Table of minimum direct gaps: crystals that contain silver

This table covers 6 crystals that contain silver. Their minimum direct gaps come from PBE+D3(BJ) calculations run in SIESTA. The geometries used here were relaxed with PBEsol in an earlier step. The mean atomic mass comes from the chemical formula, not from the calculations.

| crystal | structure | mean atomic mass (u) | minimum direct gap (eV) |
|---|---|---|---|
| La4Cu2AgAuSe8 | P2 | 101.2 | 1.0 |
| Cs2Ag4IBrCl4 | Pm | 87.2 | 2.4 |
| CuAgO | Cmcm | 62.5 | 1.0 |
| NaAgB2Se4 | I422 | 58.5 | 1.3 |
| K2TlAgF6 | Fm-3m | 50.4 | 0.3 |
| K2GaAgF6 | Fm-3m | 37.0 | 2.1 |

At 2.4 eV, the minimum direct gap of Cs2Ag4IBrCl4 is the largest in the set, and at 0.3 eV, that of K2TlAgF6 is the smallest. Sorting by the minimum direct gap leaves the mean atomic mass without a clear pattern.